Table of minimum direct gaps for crystals of four elements

The following data cover 13 crystals of four elements. Their minimum direct gaps were calculated with LDA, using PySCF 2.15.1. All crystal structures were relaxed beforehand with r2SCAN. Mean atomic masses are taken from the formulae and do not come from the calculations.

| crystal | structure | mean atomic mass (u) | minimum direct gap (eV) |
|---|---|---|---|
| Ag2GePbTe4 | Ama2 | 125.75 | 0.61 |
| K2AgSbI6 | Fm-3m | 106.92 | 1.18 |
| Cs2AgBiBr6 | Fm-3m | 106.21 | 2.05 |
| Ba2TlPCl2 | P-6m2 | 96.82 | 0.53 |
| LaCuSeO | P4/nmm | 74.36 | 1.40 |
| CdCu2GeS4 | Pmn2_1 | 55.05 | 0.31 |
| K2AgSbCl6 | Fm-3m | 52.05 | 2.15 |
| Al2InAsP2 | Cm | 50.94 | 1.65 |
| YScInN3 | P3m1 | 48.45 | 1.90 |
| K4HfCS6 | Imm2 | 44.94 | 2.08 |
| Li2CdGeS4 | Pmn2_1 | 40.90 | 2.12 |
| ZrBN2Cl | I-4m2 | 33.10 | 2.69 |
| CaAlNO | Pmc2_1 | 24.27 | 2.28 |

The minimum direct gap ranges from 0.31 eV for CdCu2GeS4 to 2.69 eV for ZrBN2Cl. The minimum direct gaps and mean atomic masses broadly run in opposite directions: crystals with a larger minimum direct gap mostly show a lower mean atomic mass. One departure from the tendency involves K2AgSbI6 and CdCu2GeS4. Although K2AgSbI6 has the larger minimum direct gap of the two, at 1.18 eV against 0.31 eV, its mean atomic mass of 106.92 u is higher than the 55.05 u of CdCu2GeS4. The minimum direct gap of Cs2AgBiBr6, 2.05 eV, is close to that of K4HfCS6, 2.08 eV. Their mean atomic masses, however, are 106.21 u and 44.94 u.